Here are 12 crystals that contain arsenic with their band gaps. The values come from G0W0@PBE calculations run in VASP. The crystal structures were relaxed beforehand with a different method, PBEsol. The values for mean atomic mass follow from the formula alone and weren't calculated.

```
crystal       structure  mean atomic mass (u)  band gap (eV)
AlAs           wurtzite                 50.95          2.373
Al2GaInSbAs3         P1                 73.13          1.228
Al2GaAsP2          Imm2                 43.43          2.090
SrCaAsI            Pmm2                 82.38          1.664
B3BiAs2            P3m1                 65.21          0.729
Ca2AsCl            P3m1                 47.63          2.558
AlGaIn2As2P2       Pmm2                 67.27          1.324
LiBeAs           P4/nmm                 30.29          1.658
Ga4As3P             R3m                 66.83          1.625
AlGaIn2SbAs3       Pmm2                 84.11          0.740
Ga3As2P              Cm                 65.00          1.666
LiAsO3              R-3                 25.97          6.075
```

Going up in mean atomic mass, the band gap mostly goes down: a higher mean atomic mass tends to come with a smaller band gap. A case that breaks the pattern is SrCaAsI. Its mean atomic mass is higher than that of B3BiAs2 (82.38 u vs. 65.21 u), and still its band gap is larger, 1.664 eV against 0.729 eV for B3BiAs2.

The same thing happens with AlAs and LiBeAs. The mean atomic mass of AlAs is higher than that of LiBeAs (50.95 u vs. 30.29 u), yet its band gap is larger (2.373 eV vs. 1.658 eV). At the top end for band gap is LiAsO3 with 6.075 eV. At the bottom is B3BiAs2 with 0.729 eV.